**Crystals that contain niobium: density of states near the Fermi level, density and Fermi velocity**

Below are 15 crystals that contain niobium. For each, the table gives density of states near the Fermi level, density and Fermi velocity, calculated with PBE+D3(BJ) in GPAW 26.7.0.

```
crystal  structure  DOS within 0.2 eV of the Fermi level (states/eV per atom)  density (g/cm³)  mean Fermi velocity (×10⁵ m/s)
NbS2          R-3m                                                      0.565              4.6                           4.558
NbPCl         P3m1                                                      0.764              4.7                           3.170
NbS2     CdI2 type                                                      0.542              4.8                           4.848
NbPBr         P3m1                                                      0.887              5.6                           2.931
NbPI          P3m1                                                      1.047              6.3                           2.866
NbSbCl        P3m1                                                      0.531              6.4                           4.227
NbAsBr        P3m1                                                      0.710              6.5                           3.627
NbSe2         R-3m                                                      0.589              6.6                           4.762
NbSe2          R3m                                                      0.865              6.7                           2.631
NbSe2    CdI2 type                                                      0.546              6.8                           5.159
NbSbI         P3m1                                                      0.844              7.4                           3.490
NbTe2          R3m                                                      0.893              7.7                           2.544
NbBiCl        P3m1                                                      0.566              8.3                           4.250
NbAs2       I4/mmm                                                      0.465              8.3                           8.110
NbBiBr        P3m1                                                      0.646              8.7                           3.855
```

Look at density of states near the Fermi level and Fermi velocity side by side. A higher density of states near the Fermi level usually comes with a lower Fermi velocity. Not every crystal fits. NbSe2 (R-3m) has a higher density of states near the Fermi level than NbSbCl (0.589 states/eV per atom against 0.531 states/eV per atom), but a higher Fermi velocity (4.762 ×10⁵ m/s against 4.227 ×10⁵ m/s). Replace one element by the next one down its group: NbPCl 3.170 ×10⁵ m/s, NbPBr 2.931 ×10⁵ m/s, NbPI 2.866 ×10⁵ m/s. Each step lowers the Fermi velocity. At the top of the range is NbAs2, with the highest Fermi velocity: 8.110 ×10⁵ m/s. At the bottom is NbTe2, with 2.544 ×10⁵ m/s. Group the crystals by whether they contain phosphorus. There are 3 that do, with a mean Fermi velocity of 2.989 ×10⁵ m/s. The others have a mean of 4.338 ×10⁵ m/s.